# Table of minimum optical phonon frequency, formation energy and band gap for crystals that contain strontium

Here we report calculated minimum optical phonon frequency, formation energy and band gap for 10 crystals that contain strontium. All values come from PBE calculations run in VASP.

| crystal | structure | min. optical phonon at Γ (cm⁻¹) | formation energy (eV/atom) | band gap (eV) |
|---|---|---|---|---|
| SrIn2Si2 | I4/mmm | 65.37 | −0.0761 | 0.0 |
| BaSrMg4As4 | P-3m1 | 56.46 | −0.9560 | 1.1 |
| Sr4PdO6 | R-3c | 77.38 | −2.2232 | 1.6 |
| SrHfO3 | I4/mcm | −76.61 | −3.4026 | 4.1 |
| SrCdPCl | Pmm2 | 34.00 | −0.9756 | 0.0 |
| SrTiO3 | R3m | 107.30 | −3.1631 | 2.1 |
| SrTi2SnO6 | P4/mmm | −172.89 | −2.6834 | 1.6 |
| SrLi4TeC | R3m | 54.66 | −0.2150 | 0.0 |
| SrAl4 | I4/mmm | 62.00 | −0.2322 | 0.0 |
| SrHfAl2O6 | R32 | −225.04 | −3.0007 | 3.7 |

Splitting the table, we find a mean band gap of 2.6 eV for the 5 crystals that contain oxygen and of 0.2 eV for all others. Crystals with a larger band gap mostly show a lower formation energy, although not every pair need follow this. The trend does not hold for BaSrMg4As4 and SrCdPCl. Although the band gap of BaSrMg4As4 is larger (1.1 eV versus 0.0 eV), its formation energy (−0.9560 eV/atom) is higher than that of SrCdPCl (−0.9756 eV/atom). Negative entries in the phonon table denote imaginary frequencies, which indicate that the structure is not stable in this form.